**A table of maximum atomic spin moment and longitudinal speed of sound for crystals of two elements**

We report the maximum atomic spin moment and longitudinal speed of sound of 7 crystals of two elements, calculated at the PBE level with VASP 6.6.1.

| crystal | structure | max. spin moment of an atom (μB) | longitudinal speed of sound (km/s) |
|---|---|---|---|
| Co3Tc | Cu3Au type | 0.5 | 6.57 |
| MnFe | CsCl type | 1.6 | 6.54 |
| Fe3Co | Fm-3m | 2.6 | 6.22 |
| Fe3Ge | Cu3Au type | 2.2 | 5.73 |
| CoF2 | P4_2/mnm | 2.6 | 5.66 |
| MnRh | CsCl type | 3.5 | 5.62 |
| MnPt3 | Cu3Au type | 3.8 | 4.40 |

Among these crystals, Co3Tc has the highest longitudinal speed of sound (6.57 km/s) and MnPt3 the lowest (4.40 km/s). As a general tendency, the longitudinal speed of sound is lower in crystals whose maximum atomic spin moment is larger. An exception appears for Fe3Co and Fe3Ge, where Fe3Co has the larger maximum atomic spin moment (2.6 μB against 2.2 μB) but a higher longitudinal speed of sound (6.22 km/s against 5.73 km/s).